The table lists the work function, surface energy, density of states near the Fermi level and mean nearest-neighbour distance of 7 films that contain titanium, which I calculated with r2SCAN in the unnamed plane-wave code.

```
crystal,crystal structure,film,work function (eV),surface energy (J/m²),DOS within 0.2 eV of the Fermi level (states/eV per atom),mean nearest-neighbour distance (Å)
HfTiNbN3(11-20),P3m1,6.2 Å,3.220,2.647,0.454,2.0437
ZrTiC2(11-20),R-3m,6.4 Å,3.325,3.269,0.169,2.0571
Hf2Ti2C3N(11-20),R-3m,7.9 Å,3.621,3.389,0.277,2.1244
Hf2TiN3(100),P2_1/m,16.2 Å,3.941,2.637,0.394,2.1331
TiSi(110),Pnma,7.9 Å,4.036,1.905,0.592,2.4403
TiAl4Co(010),Amm2,7.8 Å,4.330,1.687,0.599,2.4977
TiAlCoRu(110),F-43m,10.4 Å,4.486,2.781,0.510,2.4940
```

The largest work function I found is that of TiAlCoRu(110) (4.486 eV). The smallest work function is that of HfTiNbN3(11-20) (3.220 eV). As a tendency, I see a larger work function in the crystals whose mean nearest-neighbour distance is larger. An exception to this tendency: TiAl4Co(010) has a mean nearest-neighbour distance of 2.4977 Å, above the 2.4940 Å of TiAlCoRu(110), but its work function (4.330 eV) is smaller than that of TiAlCoRu(110) (4.486 eV).